# Films that contain iron: density of states near the Fermi level and net spin moment per atom

The table lists the density of states near the Fermi level and net spin moment per atom of 16 films that contain iron, which we calculate with r2SCAN in the unnamed plane-wave code. All crystal structures are relaxed beforehand with PBEsol.

```json
[
  {"crystal": "MnFeP2(010)", "crystal structure": "Pmn2_1", "film": "15.5 Å", "DOS within 0.2 eV of the Fermi level (states/eV per atom)": 0.55, "net moment per atom (μB)": 0.726},
  {"crystal": "FeP(100)", "crystal structure": "Pnma", "film": "5.1 Å", "DOS within 0.2 eV of the Fermi level (states/eV per atom)": 0.76, "net moment per atom (μB)": 0.815},
  {"crystal": "FeNiB(010)", "crystal structure": "Ima2", "film": "7.5 Å", "DOS within 0.2 eV of the Fermi level (states/eV per atom)": 0.49, "net moment per atom (μB)": 0.922},
  {"crystal": "FeGe(001)", "crystal structure": "P2_13", "film": "9.2 Å", "DOS within 0.2 eV of the Fermi level (states/eV per atom)": 0.67, "net moment per atom (μB)": 0.996},
  {"crystal": "Fe2O3(0001)", "crystal structure": "R-3c", "film": "4.4 Å", "DOS within 0.2 eV of the Fermi level (states/eV per atom)": 0.47, "net moment per atom (μB)": 1.200},
  {"crystal": "AlFeCo(010)", "crystal structure": "–", "film": "8 Å, Al at the surface", "DOS within 0.2 eV of the Fermi level (states/eV per atom)": 0.52, "net moment per atom (μB)": 1.359},
  {"crystal": "FeCoCu(010)", "crystal structure": "–", "film": "8 Å, Cu at the surface", "DOS within 0.2 eV of the Fermi level (states/eV per atom)": 0.60, "net moment per atom (μB)": 1.529},
  {"crystal": "MnFeCoSi(110)", "crystal structure": "–", "film": "8 Å, Fe at the surface", "DOS within 0.2 eV of the Fermi level (states/eV per atom)": 0.75, "net moment per atom (μB)": 1.560},
  {"crystal": "FeCo2Pt(110)", "crystal structure": "Pmmm", "film": "4.2 Å", "DOS within 0.2 eV of the Fermi level (states/eV per atom)": 0.79, "net moment per atom (μB)": 1.853},
  {"crystal": "Fe3NiRu(100)", "crystal structure": "–", "film": "12 Å, Ru at the surface", "DOS within 0.2 eV of the Fermi level (states/eV per atom)": 0.74, "net moment per atom (μB)": 1.997},
  {"crystal": "Fe2NiRu(110)", "crystal structure": "P4/mmm", "film": "6.3 Å", "DOS within 0.2 eV of the Fermi level (states/eV per atom)": 0.92, "net moment per atom (μB)": 2.039},
  {"crystal": "Fe3CoNiPd(010)", "crystal structure": "Amm2", "film": "3.6 Å", "DOS within 0.2 eV of the Fermi level (states/eV per atom)": 0.73, "net moment per atom (μB)": 2.049},
  {"crystal": "Fe2Ni(010)", "crystal structure": "Immm", "film": "6.8 Å", "DOS within 0.2 eV of the Fermi level (states/eV per atom)": 0.79, "net moment per atom (μB)": 2.163},
  {"crystal": "Fe5Co4Ni(110)", "crystal structure": "P4/mmm", "film": "7.9 Å", "DOS within 0.2 eV of the Fermi level (states/eV per atom)": 0.45, "net moment per atom (μB)": 2.243},
  {"crystal": "MnFeNi(11-20)", "crystal structure": "P3m1", "film": "3.6 Å", "DOS within 0.2 eV of the Fermi level (states/eV per atom)": 0.61, "net moment per atom (μB)": 2.492},
  {"crystal": "Mn2Fe2Co(010)", "crystal structure": "Cm", "film": "3.6 Å", "DOS within 0.2 eV of the Fermi level (states/eV per atom)": 0.64, "net moment per atom (μB)": 3.012}
]
```

Fe2NiRu(110) has the highest density of states near the Fermi level in the table (0.92 states/eV per atom), and Fe5Co4Ni(110) has the lowest density of states near the Fermi level (0.45 states/eV per atom). Across the table, the density of states near the Fermi level does not follow the net spin moment per atom in any clear way.